Table of density of states near the Fermi level, distance to the site's neighbours and change in volume per atom for point defects in crystals that contain sulfur

These are my PBEsol results from VASP 6.6.1 for 10 point defects in crystals that contain sulfur, listing the density of states near the Fermi level, distance to the site's neighbours and change in volume per atom of each.

```
crystal  crystal structure                      defect  DOS within 0.4 eV of the Fermi level (states/eV per atom)  mean distance to neighbours (Å)  change in volume (%)
Ti2CS             P6_3/mmc  Co-doped, cell of 32 atoms                                                        0.4                             1.98                  -0.2
Ni3S4                Fd-3m                    8.33% Fe                                                        0.6                             2.09                  -0.6
MoCS                Cmc2_1  Cl-doped, cell of 36 atoms                                                        0.2                             2.17                   0.7
Co2NiS4             spinel                     6.25% P                                                        0.5                             2.21                  -0.1
Co2CuS4             spinel                      25% Si                                                        0.5                             2.28                   2.2
Co5NiS8              F-43m  Au-doped, cell of 56 atoms                                                        0.6                             2.33                   1.4
Ti3NiS6                R-3                    8.33% Pt                                                        0.5                             2.42                   0.9
NiS              NiAs type                    8.33% Cu                                                        0.7                             2.44                   1.0
Nb2CS             P6_3/mmc   P-doped, cell of 32 atoms                                                        0.5                             2.44                   2.8
ScS              rock salt  Se-doped, cell of 32 atoms                                                        0.5                             2.69                   1.0
```

- I get the largest change in volume per atom for P-doped Nb2CS, 2.8 %, and the smallest change in volume per atom for Ni3S4 with 8.33% Fe, -0.6 %.
- As a rough trend, the entries with a larger change in volume per atom also have a larger distance to the site's neighbours.
- I'd point to Co2CuS4 with 25% Si and NiS with 8.33% Cu as one exception. The change in volume per atom is 2.2 % for Co2CuS4 with 25% Si and 1.0 % for NiS with 8.33% Cu, while the distance to the site's neighbours is 2.28 Å for Co2CuS4 with 25% Si and 2.44 Å for NiS with 8.33% Cu, so the distance to the site's neighbours of Co2CuS4 with 25% Si is smaller despite its larger change in volume per atom.